The table below lists the mean nearest-neighbour distance and minimum direct gap of 9 sheets that contain sulfur, all calculated with PBEsol in VASP.

| crystal | mean nearest-neighbour distance (Å) | minimum direct gap (eV) |
|---|---|---|
| AlS | 2.3136 | 3.007 |
| SiSn2S6 | 2.3851 | 1.408 |
| Sc2P2Te2SeS3 | 2.3748 | 1.172 |
| CdSnBi2S6 | 2.5534 | 1.163 |
| InBi2Sb3S9 | 2.6612 | 0.992 |
| YSnSbS4 | 2.7235 | 0.985 |
| Sn2Se3S | 2.6470 | 0.868 |
| Ge2BiSbS5 | 2.6812 | 0.683 |
| Hf3TiS8 | 2.4692 | 0.560 |

Compare the minimum direct gap with the mean nearest-neighbour distance: where the first is larger, the second is usually smaller. Compare InBi2Sb3S9 with Hf3TiS8. Although InBi2Sb3S9 has the larger minimum direct gap of the two (0.992 eV against 0.560 eV), its mean nearest-neighbour distance of 2.6612 Å is larger than the 2.4692 Å of Hf3TiS8.